For 9 crystals of space group P2 that contain silicon, the following table gives the bulk modulus and lattice parameter a. These values come from calculations with PET-MAD-S 1.6, carried out in UPET.

| crystal | bulk modulus (GPa) | a (Å) |
|---|---|---|
| TaNbMoSi6 | 176.9 | 4.6821 |
| HfVMoSi6 | 162.5 | 4.6761 |
| TaNbSi4 | 161.8 | 4.7643 |
| TiTaVSi6 | 157.6 | 4.6404 |
| HfTiMoSi6 | 152.5 | 4.7013 |
| ZrTiNb4Si12 | 151.0 | 4.7978 |
| ZrHfTiWSi8 | 141.3 | 6.0508 |
| Si10GeSn5 | 67.3 | 5.7870 |
| Si4GeSn3 | 62.3 | 5.8695 |

ZrHfTiWSi8 stands out with a lattice parameter a of 6.0508 Å, the largest in the table, while the lattice parameter a of TiTaVSi6, at 4.6404 Å, is the smallest. A general trend links the two properties, in that a larger lattice parameter a usually comes with a lower bulk modulus. TaNbMoSi6 and TiTaVSi6 run against this tendency. TaNbMoSi6 has the larger lattice parameter a (4.6821 Å against 4.6404 Å), while its bulk modulus of 176.9 GPa is higher than the 157.6 GPa of TiTaVSi6.